For 12 crystals that contain tantalum, the table gives the formation energy, density and mean nearest-neighbour distance as PBE calculations in the unnamed plane-wave code yield them. We derive the mean atomic mass from the formula rather than from the calculations.

```
crystal,structure,mean atomic mass (u),formation energy (eV/atom),density (g/cm³),mean nearest-neighbour distance (Å)
TaMo3,Fm-3m,117,-0.11,11.9,2.7663
Ta3V3Sb2,Pmm2,117,-0.09,11.5,2.6160
Ti2Ta2Si3Ge,Pmm2,77,-0.37,8.2,2.5781
TaNbP2,P3m1,84,-0.16,7.1,2.4177
TaVS5,C2/m,56,-0.63,3.2,2.2386
Hf2Ta5N7,C2/m,97,-1.08,14.6,2.1979
TaNbC,P2/m,95,-0.60,11.2,2.1953
TaCrMoC3,P3m1,61,-0.14,10.0,2.1463
Ca2TaInO6,P4/mmm,47,-2.47,5.7,2.1375
LuTaO4,P-4m2,70,-3.01,10.1,2.0786
TaO2,Pbca,71,-2.49,10.8,2.0617
Ta2SbAsO8,Pnn2,57,-2.17,6.8,1.9164
```

As a rule, the crystals with the higher formation energy also show the larger mean nearest-neighbour distance. TaCrMoC3 and TaVS5 run against this trend: TaCrMoC3 has the higher formation energy (-0.14 eV/atom against -0.63 eV/atom), yet its mean nearest-neighbour distance is smaller, 2.1463 Å against 2.2386 Å. TaMo3 has the largest mean nearest-neighbour distance in the table, 2.7663 Å, and Ta2SbAsO8 the smallest, 1.9164 Å.